The table lists lattice parameters a for 11 crystals of space group Imm2 that contain carbon, calculated with rev-vdW-DF2 in VASP 6.6.1. Mean atomic masses are fixed by the formulas and need no calculation.

```
crystal,a (Å),mean atomic mass (u)
GePb3C2,3.9013,119.7
Ge3C,3.5971,57.5
Si4Ge2PbC3,3.1545,50.1
ZrSi4Ge2C3,3.1452,38.5
Si4Ge2SnC3,3.1278,41.2
Sn3C2,3.0805,76.0
Ge3C2,2.9990,48.4
Si2GeC2,2.9376,30.6
Si3C2,2.8560,21.7
Si2SnC3,2.8102,35.2
TaSi2C3,2.7860,45.5
```

Lattice parameter a ranges from 2.7860 Å for TaSi2C3 to 3.9013 Å for GePb3C2. Crystals with a higher mean atomic mass mostly have a larger lattice parameter a as well. Against this tendency, the mean atomic mass of Ge3C2 exceeds that of ZrSi4Ge2C3 (48.4 u against 38.5 u), while its lattice parameter a is smaller: 2.9990 Å against 3.1452 Å. Mean lattice parameter a: 2.9739 Å for the 7 crystals that contain silicon, 3.3945 Å for the rest.